## Crystals of three elements: calculated density, formation energy and volume per atom

For 10 crystals of three elements we calculated the density, formation energy and volume per atom with MACE-MPA-0, using MACE, and the results are collected in the table below. The mean atomic mass needs no calculation, as it follows from the formula alone.

```
crystal,structure,density (g/cm³),formation energy (eV/atom),mean atomic mass (u),volume per atom (Å³)
LuYO3,R-3c,7.347,-3.616,62,14.1
ScTaO4,Pnc2,6.712,-3.353,48,12.0
ZrSnO4,Pc,6.167,-2.629,46,12.3
NbMnP2,P-3m1,6.116,-0.748,52,14.2
LiBeAs,P4/nmm,3.482,-0.486,30,14.4
Al5CuRu4,P-6m2,7.215,-0.410,60,13.9
CoWSi,P3_112,11.861,-0.139,90,12.6
Co3Pt2W5,P4/mmm,17.544,-0.048,149,14.1
Cd2AsH,P4/mmm,6.691,0.137,75,18.7
CoAgC2,Amm2,7.432,0.980,48,10.7
```

Co3Pt2W5 stands out with the highest density, 17.544 g/cm³, whereas the lowest value, 3.482 g/cm³, is found for LiBeAs. The density tends to follow the mean atomic mass, being higher for most crystals whose mean atomic mass is higher. Cd2AsH and CoAgC2 run against this tendency. Although the mean atomic mass of Cd2AsH is higher, 75 u as against 48 u, its density (6.691 g/cm³) is lower than that of CoAgC2 (7.432 g/cm³). The lower density of Cd2AsH compared with CoAgC2 comes from its larger volume per atom, 18.7 Å³ against 10.7 Å³. Since density is mean atomic mass over volume per atom, this more than makes up for the heavier atoms of Cd2AsH. The 3 crystals that contain cobalt have a mean density of 12.279 g/cm³, compared with 6.247 g/cm³ for the others.